We take 7 crystals of three elements and compare their formation energy and Young's modulus, calculated with SevenNet-0 using SevenNet.

```
crystal          structure  formation energy (eV/atom)  Young's modulus (GPa)
InCu2Sb             Pmn2_1                      0.0543                     22
KMnH3     cubic perovskite                     −0.0460                     57
Ta2SO4                C2/m                     −2.3266                    104
NaMg4Sc              F-43m                      0.0989                     36
TiSiO4              I4_1md                     −2.7790                    330
Ba3HfO5             I4/mcm                     −2.9194                     67
TaAg2Pt2                Cm                     −0.2374                    125
```

TiSiO4 has the highest Young's modulus in the table, 330 GPa, while InCu2Sb has the lowest, 22 GPa. A higher Young's modulus usually comes with a lower formation energy here, with some exceptions.

Compare TaAg2Pt2 and Ba3HfO5. The Young's modulus of TaAg2Pt2 is higher (125 GPa against 67 GPa), but its formation energy is higher (−0.2374 eV/atom against −2.9194 eV/atom). The 3 crystals that contain oxygen have a mean Young's modulus of 167 GPa. For the others it is 60 GPa.